# Computed distance to the site's neighbours, maximum gap near the Fermi level and change in volume per atom across point defects in crystals that contain boron

The table below lists the distance to the site's neighbours, maximum gap near the Fermi level and change in volume per atom of 9 point defects in crystals that contain boron, all calculated with HSE06 in the unnamed code.

| crystal | crystal structure | defect | mean distance to neighbours (Å) | max. gap near the Fermi level (eV) | change in volume (%) |
|---|---|---|---|---|---|
| CuBC4N4 | P-43m | Ag-doped, cell of 40 atoms | 2.25 | 4.8 | 4.469 |
| YAl3B4O12 | R32 | Ga-doped, cell of 40 atoms | 1.76 | 6.8 | 2.604 |
| BN | wurtzite | Ga-doped, cell of 72 atoms | 1.79 | 6.5 | 2.333 |
| BP | wurtzite | Sn-doped, cell of 72 atoms | 2.33 | 1.6 | 2.549 |
| CuBS2 | I-42d | Ag-doped, cell of 40 atoms | 2.44 | 2.8 | 1.435 |
| MgB4 | Pnma | Sn-doped, cell of 40 atoms | 2.29 | 0.3 | 6.606 |
| Ga3B4P7 | I-4m2 | 12.5% Al | 2.30 | 1.1 | 4.289 |
| B | R-3m | Mn-doped, cell of 48 atoms | 2.07 | 1.4 | 0.414 |
| BaGeB2O6 | R-3 | 7.14% Al | 1.77 | 6.0 | 1.039 |

The maximum gap near the Fermi level spans from 0.3 eV for Sn-doped MgB4 up to 6.8 eV for Ga-doped YAl3B4O12. As a rule, though not without exceptions, a crystal with a larger distance to the site's neighbours in this table has a smaller maximum gap near the Fermi level. Compare Ag-doped CuBS2 with Sn-doped MgB4: the distance to the site's neighbours is larger for Ag-doped CuBS2 (2.44 Å against 2.29 Å), while the maximum gap near the Fermi level is larger (2.8 eV against 0.3 eV).